Results for crystals of space group P4/mmm (Fermi velocities)

For this table I ran Quantum ESPRESSO 7.5 with LDA on 9 crystals of space group P4/mmm and took their Fermi velocities from the output. The mean atomic mass is not something I calculated. It follows directly from the formula.

\begin{tabular}{lrr}
\hline
crystal & mean atomic mass (u) & mean Fermi velocity (×10⁵ m/s) \\
\hline
TaPd & 143.69 & 5.358 \\
InAg & 111.34 & 11.694 \\
TiRh & 75.39 & 3.578 \\
TaCrC2 & 64.24 & 2.855 \\
ZnNi & 62.04 & 7.682 \\
NiCu & 61.12 & 2.989 \\
Al2CuRu & 54.64 & 6.497 \\
VMoN2 & 43.73 & 4.033 \\
Al2AsN & 35.72 & 3.800 \\
\hline
\end{tabular}

- The spread in Fermi velocity is set by InAg, at 11.694 ×10⁵ m/s, and TaCrC2, at 2.855 ×10⁵ m/s.
- I can't find any clear relation between mean atomic mass and Fermi velocity in this table.
- Take ZnNi and NiCu: the mean atomic mass hardly differs (62.04 u against 61.12 u), while the Fermi velocity goes from 7.682 ×10⁵ m/s to 2.989 ×10⁵ m/s.